## Crystals that contain niobium: bulk modulus, Debye temperature, effective electron mass and shear modulus

So what's in the table: 12 crystals that contain niobium, with bulk modulus, Debye temperature, effective electron mass and shear modulus for each, worked out using PBEsol in VASP.

| crystal | bulk modulus (GPa) | elastic Debye temperature (K) | electron mass (mₑ) | shear modulus (GPa) |
|---|---|---|---|---|
| Sr2NbAlO6 (P4/mmm) | 177.1 | 662 | 0.824 | 114 |
| NbCoSi (half-Heusler) | 209.9 | 553 | 0.208 | 114 |
| NbFeSb (half-Heusler) | 184.0 | 407 | 0.304 | 87 |
| Li7NbO6 (R3) | 99.4 | 691 | 2.485 | 59 |
| Sc2TaNbO8 (Immm) | 200.9 | 589 | 0.892 | 94 |
| NbRhSi (half-Heusler) | 202.9 | 432 | 0.170 | 82 |
| Sr2ScNbO6 (Amm2) | 140.2 | 515 | 1.107 | 69 |
| Li2TaNbO6 (Pmm2) | 142.2 | 530 | 0.535 | 70 |
| Nb2GaInO8 (P2) | 188.8 | 498 | 1.214 | 68 |
| K2NbSbO6 (Fm-3m) | 179.1 | 685 | 0.346 | 120 |
| TaNbO5 (Cm) | 64.1 | 286 | 0.736 | 24 |
| NbAg3Te3S (R3m) | 26.5 | 164 | 1.032 | 14 |

The highest bulk modulus in the table belongs to NbCoSi, at 209.9 GPa, and the lowest to NbAg3Te3S, at 26.5 GPa. Roughly speaking, crystals with a higher bulk modulus tend to have a higher shear modulus too. NbRhSi and K2NbSbO6 don't follow the trend. The bulk modulus of NbRhSi is 202.9 GPa, that of K2NbSbO6 179.1 GPa, yet NbRhSi has the lower shear modulus: 82 GPa against 120 GPa.